**Calculated bulk modulus and maximum zone-centre phonon frequency without LO shift of crystals of four elements**

The following table gives the bulk modulus and maximum zone-centre phonon frequency without LO shift for 13 crystals of four elements. Every entry is the result of a PET-MAD-S 1.6+D3(BJ) calculation performed with UPET.

| crystal | bulk modulus (GPa) | max. phonon at Γ, no LO shift (cm⁻¹) |
|---|---|---|
| ScAl3B2N6 (P1) | 237.52 | 967.1 |
| YSc2GaN4 (P2/m) | 188.69 | 677.1 |
| Sc3Ga3WO12 (R3) | 164.33 | 891.7 |
| Zn4TeSeS2 (Cm) | 65.52 | 313.9 |
| AlGa3Bi2As2 (Cm) | 54.29 | 343.0 |
| WMoTeSe3 (Pmc2_1) | 44.39 | 326.5 |
| WMoSe3S (Pmn2_1) | 42.72 | 410.0 |
| MgZnCd4Te6 (Cm) | 40.66 | 266.2 |
| ZrSn4Se2S8 (P3m1) | 39.24 | 359.7 |
| ScBiTeSe2 (R3m) | 38.41 | 250.1 |
| Bi6Te3Se4S2 (P-1) | 33.92 | 223.6 |
| BiSb3Te3Se3 (R3m) | 32.27 | 194.2 |
| BiSb3Te3Se3 (Cm) | 31.86 | 193.2 |

The bulk modulus ranges from 31.86 GPa for BiSb3Te3Se3 (Cm) to 237.52 GPa for ScAl3B2N6. I find that maximum zone-centre phonon frequency without LO shift and bulk modulus tend to rise together: where the maximum zone-centre phonon frequency without LO shift is higher, the bulk modulus is usually higher as well. A counterexample: WMoSe3S (maximum zone-centre phonon frequency without LO shift 410.0 cm⁻¹, bulk modulus 42.72 GPa) and Zn4TeSeS2 (maximum zone-centre phonon frequency without LO shift 313.9 cm⁻¹, bulk modulus 65.52 GPa). The maximum zone-centre phonon frequency without LO shift of WMoSe3S is higher, yet its bulk modulus is lower.